## Calculated density and volume per atom for crystals that contain niobium

We calculated the density and volume per atom of 15 crystals that contain niobium with r2SCAN in VASP, and the table collects the results. Unlike the other columns, the mean atomic mass comes directly from the formula, not from the calculations.

| crystal | structure | mean atomic mass (u) | density (g/cm³) | volume per atom (Å³) |
|---|---|---|---|---|
| Hf4Nb3C7 | C2/m | 77 | 10.760 | 11.87 |
| Zr2Ta5NbSi4 | Cmm2 | 108 | 10.667 | 16.77 |
| TaNb2Ru9 | Cmmm | 106 | 12.138 | 14.55 |
| Hf2TiNbN4 | Cmmm | 69 | 10.589 | 10.86 |
| Nb2SiC | Pmmn | 56 | 6.582 | 14.25 |
| Ti2Nb | Cmcm | 63 | 5.932 | 17.60 |
| Nb2VN3 | P-62m | 46 | 7.581 | 10.18 |
| HfNbW2Si4 | Pmm2 | 94 | 9.870 | 15.80 |
| Ti3Nb3C4 | P-3m1 | 47 | 6.087 | 12.83 |
| Ta3NbO10 | P1 | 57 | 7.841 | 12.04 |
| NbO2 | C2/m | 42 | 5.112 | 13.53 |
| TaNbW2O8 | Pm | 64 | 9.306 | 11.44 |
| NbAlCuRu | Pmmm | 71 | 8.155 | 14.48 |
| NbMoSi2Ge2 | F222 | 65 | 7.237 | 14.92 |
| NbP4 | P4/mmm | 43 | 4.329 | 16.63 |

Comparing any two crystals, the one with the higher density usually has the higher mean atomic mass too. The tendency does not hold for Nb2VN3 and Ti2Nb. Although Nb2VN3 has the higher density, 7.581 g/cm³ compared with 5.932 g/cm³, its mean atomic mass of 46 u is lower than the 63 u of Ti2Nb. The volume per atom of Ti2Nb is 17.60 Å³, compared with 10.18 Å³ for Nb2VN3. This explains why Ti2Nb is less dense despite its heavier atoms, because density equals mean atomic mass divided by volume per atom. Among these crystals, NbP4 has the lowest density, 4.329 g/cm³, while that of TaNb2Ru9 is highest, 12.138 g/cm³. Of the crystals listed, 3 contain hafnium. Their mean density is 10.406 g/cm³, compared with 7.581 g/cm³ for the others.